# Computed distance to the site's neighbours, change in volume per atom and substitution energy for aluminium-doped crystals that contain indium

The 6 aluminium-doped crystals that contain indium in the table below were treated with PET-OMat-S in UPET 0.3.1, and their calculated distance to the site's neighbours, change in volume per atom and substitution energy are listed.

| crystal | crystal structure | defect | mean distance to neighbours (Å) | change in volume (%) | substitution energy (eV) |
|---|---|---|---|---|---|
| In | hcp | Al-doped, cell of 36 atoms | 3.309 | -0.8 | 0.513 |
| GaIn2Sb2As | P3m1 | Al-doped, cell of 24 atoms | 2.609 | -1.9 | -0.123 |
| Y2ScInN4 | I-4m2 | Al-doped, cell of 32 atoms | 2.282 | -1.3 | -1.758 |
| Sc4InN5 | I4/m | Al-doped, cell of 30 atoms | 2.177 | -1.5 | 2.193 |
| Ga2InN3 | Cm | Al-doped, cell of 24 atoms | 1.941 | -3.4 | -2.918 |
| Ga2In3N5 | Cm | Al-doped, cell of 30 atoms | 1.933 | -2.8 | -2.857 |

The largest change in volume per atom in the table is that of Al-doped In (-0.8 %), and the smallest is that of Al-doped Ga2InN3 (-3.4 %). In general, the change in volume per atom tends to be larger where the distance to the site's neighbours is larger. The comparison of Al-doped GaIn2Sb2As with Al-doped Y2ScInN4 runs counter to this trend. Although Al-doped GaIn2Sb2As has the larger distance to the site's neighbours of the two (2.609 Å against 2.282 Å), its change in volume per atom is smaller (-1.9 % against -1.3 %). Crystals that contain gallium, of which there are 3, show a mean change in volume per atom of -2.7 %, against -1.2 % for the rest of the table.